The following table gives effective electron mass, mean nearest-neighbour distance and minimum direct gap for each of 8 sheets that contain tellurium, as calculated at the r2SCAN level in VASP.

```
crystal      electron mass (mₑ)  mean nearest-neighbour distance (Å)  minimum direct gap (eV)
W2TeSe3                   0.354                                 2.57                      1.5
Ga4TeSe2S                 0.226                                 2.44                      1.9
HgSnBi4Te8                0.114                                 3.02                      0.5
BiSb5Te7Se2               0.130                                 2.96                      1.0
In4TeSe2S                 0.212                                 2.64                      1.7
WMoTeSe3                  0.440                                 2.56                      1.4
Al4TeSe2S                 0.453                                 2.43                      2.0
YTeI                      0.715                                 3.06                      2.9
```

The effective electron mass ranges from 0.114 mₑ for HgSnBi4Te8 to 0.715 mₑ for YTeI. The minimum direct gap and the effective electron mass tend to rise together: a larger minimum direct gap usually comes with a larger effective electron mass. Against this trend, Ga4TeSe2S has a larger minimum direct gap than WMoTeSe3 (1.9 eV versus 1.4 eV), and still the effective electron mass of Ga4TeSe2S is smaller: 0.226 mₑ against 0.440 mₑ.